# Oxygen vacancies: calculated maximum shift of a host atom, outward shift of the neighbours and gap between filled and empty levels

For 17 oxygen vacancies, the table gives the maximum shift of a host atom, outward shift of the neighbours and gap between filled and empty levels. These values come from calculations with PBE, carried out in VASP 6.6.1.

```
crystal    crystal structure                                                    defect  max. shift of a host atom (Å)  mean outward shift of neighbours (Å)  gap between filled and empty levels (eV)
Ba2ZrHfO6             P4/mmm       O vacancy (next to 1 Hf and 1 Zr), cell of 29 atoms                            0.0                                  0.01                                       0.0
Mg2SiO4               spinel                               O vacancy, cell of 27 atoms                            0.1                                 -0.08                                       2.4
BaSnO3      cubic perovskite                               O vacancy, cell of 39 atoms                            0.1                                  0.00                                       0.2
YScTa2O8                  P2  O vacancy (next to 1 Sc, 1 Ta and 1 Y), cell of 23 atoms                            0.1                                 -0.02                                       0.9
ScAlO3                  C2/m                 O vacancy (4-fold site), cell of 29 atoms                            0.1                                 -0.06                                       1.7
NaCuO                 I4/mmm                               O vacancy, cell of 35 atoms                            0.2                                 -0.09                                       1.4
Ta2O5                   Cmmm                 O vacancy (site 3 of 3), cell of 27 atoms                            0.2                                 -0.21                                       1.1
AlGaO3                    Cm                 O vacancy (site 3 of 6), cell of 29 atoms                            0.3                                 -0.14                                       3.1
Ba2ZrSnO6             P4/mmm       O vacancy (next to 1 Sn and 1 Zr), cell of 29 atoms                            0.3                                 -0.06                                       1.5
SnO                        –                        O vacancy, sheet, cell of 35 atoms                            0.3                                 -0.09                                       1.4
HfGeO4                I4_1/a                               O vacancy, cell of 23 atoms                            0.3                                 -0.35                                       2.9
SiO2                      Cm                O vacancy (site 8 of 14), cell of 35 atoms                            0.4                                 -0.35                                       5.2
Mg7ZnO8                 C2/m                 O vacancy (site 4 of 4), cell of 31 atoms                            0.5                                 -0.02                                       2.5
Zn3AlGaO6                R3m                 O vacancy (site 6 of 6), cell of 32 atoms                            0.6                                 -0.09                                       1.5
La2MgGeO6               Pmm2                 O vacancy (site 1 of 5), cell of 29 atoms                            0.7                                 -0.53                                       3.0
TiWO5                 Pmc2_1                 O vacancy (site 5 of 5), cell of 27 atoms                            0.7                                  0.47                                       0.0
TiTaGaO6              P4_2nm                 O vacancy (site 2 of 3), cell of 35 atoms                            0.8                                 -0.13                                       1.0
```

Averaged over the 3 crystals that contain barium, the gap between filled and empty levels comes to 0.6 eV. For the remaining crystals the mean is 2.0 eV. The gap between filled and empty levels and the outward shift of the neighbours tend to run against each other. Where the gap between filled and empty levels is larger, the outward shift of the neighbours is mostly smaller. The tendency does not always hold. For the O vacancy in Mg7ZnO8 the gap between filled and empty levels is 2.5 eV, for the O vacancy in TiTaGaO6 it is 1.0 eV. The outward shift of the neighbours of the O vacancy in Mg7ZnO8 is -0.02 Å, which is larger than the -0.13 Å of the O vacancy in TiTaGaO6.